# Table of densities of states near the Fermi level for crystals of space group P-6m2

We calculated the densities of states near the Fermi level of 15 crystals of space group P-6m2 with PBE in CP2K 2026.2. The table collects the results. The mean atomic mass is not computed but derived from the chemical formula.

| crystal | mean atomic mass (u) | DOS within 0.2 eV of the Fermi level (states/eV per atom) |
|---|---|---|
| CaY6Ag | 85.17 | 1.93 |
| Ag2Hg | 138.78 | 0.31 |
| Al4AsPSe3 | 50.08 | 0.17 |
| MgZrHg6 | 164.88 | 0.51 |
| Nb2MoCN2 | 53.63 | 0.32 |
| MgTiHg6 | 159.46 | 0.65 |
| Pd4SiGe | 87.73 | 0.51 |
| MgHfHg6 | 175.79 | 0.49 |
| NiCuSn2 | 89.91 | 0.42 |
| Ba2AuPtAs2 | 136.09 | 0.35 |
| Ni3CuSn2 | 79.51 | 0.49 |
| VWC2 | 64.70 | 0.68 |
| Zr4AlSn | 85.10 | 0.84 |
| TiNb3N4 | 47.83 | 0.34 |
| W2SiC | 101.94 | 0.33 |

The density of states near the Fermi level is highest for CaY6Ag (1.93 states/eV per atom) and lowest for Al4AsPSe3 (0.17 states/eV per atom). Across the table, the density of states near the Fermi level gives no clear indication of the mean atomic mass.